The table lists band gaps for 8 crystals of three elements, calculated with RPBE in Quantum ESPRESSO. Geometries come from an earlier relaxation with PBEsol. The mean atomic mass is fixed by the formula and is not a result of the runs.

| crystal | mean atomic mass (u) | band gap (eV) |
|---|---|---|
| Cd3Te2Se (P3m1) | 112 | 0.50 |
| In2SbAs (Pmn2_1) | 107 | 0.00 |
| KAgTe (P4/nmm) | 92 | 0.99 |
| Mg2Hg3S5 (Imm2) | 81 | 0.92 |
| Al2SbP (R3m) | 52 | 0.44 |
| LiTaO3 (R3c) | 47 | 3.93 |
| CaSnO3 (R-3) | 41 | 3.31 |
| YVO4 (I4_1/amd) | 34 | 2.99 |

Crystals with a higher mean atomic mass mostly have a smaller band gap, with some exceptions. KAgTe and Al2SbP go against this: KAgTe has the higher mean atomic mass (92 u against 52 u) but the larger band gap (0.99 eV against 0.44 eV). The same holds for LiTaO3 and YVO4, with 47 u and 34 u for mean atomic mass, and 3.93 eV and 2.99 eV for band gap. So LiTaO3 combines the higher mean atomic mass with the larger band gap. The largest band gap belongs to LiTaO3 (3.93 eV), the smallest band gap to In2SbAs (0.00 eV).